Below are 17 crystals of space group R3. For each one, the table gives Debye temperature and elastic constant C11. The values come from SevenNet-0+D3(BJ) calculations in SevenNet.

```
crystal     elastic Debye temperature (K)  C11 (GPa)
AlIn3O6                             464.6      288.7
Mg2SiSnO6                           642.4      333.5
Mg2ZrSiO6                           671.2      319.9
MgCdGe2O6                           512.1      310.2
ScIn3O6                             429.8      261.0
Mg2HfGeO6                           531.2      291.5
Mg2GeSnO6                           575.0      298.3
Mg2SiGeO6                           752.8      368.6
MgHf2ZnO6                           408.2      273.6
In6BSb7                             139.8       55.4
Cd2SiGeO6                           426.4      297.8
Mg2TiSiO6                           751.4      333.2
ZnCdSiGeO6                          447.4      320.4
Zn2GeSnO6                           374.7      292.3
LuIn3O6                             380.8      254.3
LaY2ScO6                            431.7      235.2
Mg2HfSiO6                           593.8      334.9
```

As a rule, a higher elastic constant C11 comes with a higher Debye temperature. The rule is not strict. Zn2GeSnO6 and LaY2ScO6 are one exception. The elastic constant C11 of Zn2GeSnO6 is higher (292.3 GPa against 235.2 GPa). But its Debye temperature is lower (374.7 K against 431.7 K). Cd2SiGeO6 versus AlIn3O6 is likewise an exception. Elastic constant C11: 297.8 GPa for Cd2SiGeO6, 288.7 GPa for AlIn3O6. So Cd2SiGeO6 has the higher elastic constant C11. Debye temperature: 426.4 K for Cd2SiGeO6, 464.6 K for AlIn3O6. So its Debye temperature is lower.